Using UPET and PET-OMat-S, we calculated the minimum optical phonon frequency, Poisson's ratio, longitudinal speed of sound and volume per atom of 16 crystals that contain bismuth, and the table that follows lists them for each crystal.

```
crystal	min. optical phonon at Γ (cm⁻¹)	Poisson's ratio	longitudinal speed of sound (km/s)	volume per atom (Å³)
Cs4NbBiCl12 (R-3m)	-32.2	0.262	1.6	37.202
Mg3Cu3Bi4 (P-43m)	-41.6	0.479	2.6	27.553
SrLaBi (I4/mmm)	49.9	0.232	3.0	37.132
SmBiTe (P4/nmm)	40.5	0.267	3.2	31.268
Th2BiN2 (I4/mmm)	54.4	0.270	3.4	23.653
MgSnBiP (I2_12_12_1)	54.4	0.304	3.4	31.232
YPtBi (half-Heusler)	108.1	0.273	3.6	25.588
GaCu6Bi (Pmm2)	53.3	0.398	3.6	14.500
InNi3AgBi (P3m1)	56.7	0.389	3.6	16.010
Ga5BiSb4 (Cm)	27.8	0.232	3.7	30.734
YPdBi (half-Heusler)	120.5	0.275	3.8	25.451
GaNiIrBi (Pmn2_1)	45.2	0.348	3.8	18.317
AlCu6Bi (Pmm2)	63.7	0.366	3.9	14.377
CdBi2O6 (P-31m)	65.9	0.329	4.2	14.941
Al3Ga3Bi2N4 (Cm)	50.8	0.275	4.8	16.194
AlFe2BiO6 (R3)	113.8	0.311	6.1	11.440
```

On the whole, the Poisson's ratio falls as the volume per atom rises: where the volume per atom is larger, the Poisson's ratio is usually lower. You can see an exception in Mg3Cu3Bi4 and AlFe2BiO6: Mg3Cu3Bi4 has the larger volume per atom of the two, 27.553 Å³ compared with 11.440 Å³, and still its Poisson's ratio (0.479) is higher than that of AlFe2BiO6 (0.311). The phonon table follows the common convention of printing imaginary frequencies as negative numbers. A structure with one or more of them is not stable in the form that was calculated.